### Volume per atom and maximum atomic spin moment across crystals of space group R-3c

This table covers 13 crystals of space group R-3c. It shows volume per atom and maximum atomic spin moment. These were computed with PBE, using VASP.

| crystal | volume per atom (Å³) | max. spin moment of an atom (μB) |
|---|---|---|
| GdAlO3 | 10.57 | 6.78 |
| DyAlO3 | 10.41 | 4.83 |
| LiMnF3 | 12.21 | 4.59 |
| MnBO3 | 9.20 | 3.77 |
| FeCO3 | 9.90 | 3.57 |
| Sr2Fe3Au6 | 20.41 | 2.68 |
| PrAlO3 | 10.83 | 1.89 |
| VF3 | 13.53 | 1.88 |
| VMn3Al2 | 12.81 | 1.67 |
| ScTiO3 | 11.10 | 0.75 |
| Zn2Al3Fe | 14.19 | 0.67 |
| CrAl2Ga3 | 15.12 | 0.00 |
| CaNi3Ge7 | 16.32 | 0.00 |

- There is a tendency here. A larger maximum atomic spin moment mostly means a smaller volume per atom.
- Compare Sr2Fe3Au6 with ScTiO3. Sr2Fe3Au6 has the larger maximum atomic spin moment: 2.68 μB against 0.75 μB. Its volume per atom is larger, though: 20.41 Å³ against 11.10 Å³.
- For the 6 crystals that contain oxygen, the mean volume per atom comes to 10.34 Å³. For all other crystals, it comes to 14.94 Å³.
- The volume per atom ranges from 9.20 Å³ for MnBO3 to 20.41 Å³ for Sr2Fe3Au6.